Values of surface energy, work function and density of states near the Fermi level for 14 films with (100) faces. They were calculated in GPAW with r2SCAN.

\begin{tabular}{lrrrrr}
\hline
crystal & crystal structure & film & surface energy (J/m²) & work function (eV) & DOS within 0.2 eV of the Fermi level (states/eV per atom) \\
\hline
Nb2C(100) & Pnma & 5.4 Å & 3.2 & 3.32 & 0.9 \\
TiSi(100) & Cmmm & 9.0 Å & 1.6 & 3.88 & 0.7 \\
V3B2(100) & P4/mbm & 8.5 Å & 4.1 & 4.12 & 0.6 \\
NbAl3(100) & I4/mmm & 5.7 Å & 2.2 & 4.44 & 0.6 \\
CoPtSiGe(100) & Pmn2\_1 & 5.2 Å & 1.8 & 4.82 & 0.6 \\
MoAs2(100) & C2/m & 15.8 Å & 1.2 & 4.58 & 0.5 \\
SiC(100) & Pmma & 4.5 Å & 1.9 & 5.07 & 0.4 \\
Mo2SiC(100) & Pmn2\_1 & 6.0 Å & 2.6 & 4.47 & 0.4 \\
Nb3Al8(100) & C2/m & 4.6 Å & 1.9 & 4.00 & 0.4 \\
HfNbO4(100) & P-42\_1m & 4.8 Å & 1.2 & 3.72 & 0.4 \\
VO2(100) & P4\_2/mnm & 9.1 Å & 0.7 & 5.94 & 0.4 \\
SrSnP(100) & P4/nmm & 8.6 Å & 0.8 & 3.29 & 0.3 \\
TiWO4(100) & Pmn2\_1 & 4.3 Å & 1.6 & 4.24 & 0.3 \\
NbAsP(100) & C2/m & 7.9 Å & 2.2 & 3.82 & 0.3 \\
\hline
\end{tabular}

No clear trend connects work function with surface energy for these crystals. Compare Nb2C(100) with SrSnP(100). Work function: 3.32 eV and 3.29 eV, nearly the same. Surface energy: 3.2 J/m² and 0.8 J/m², clearly different.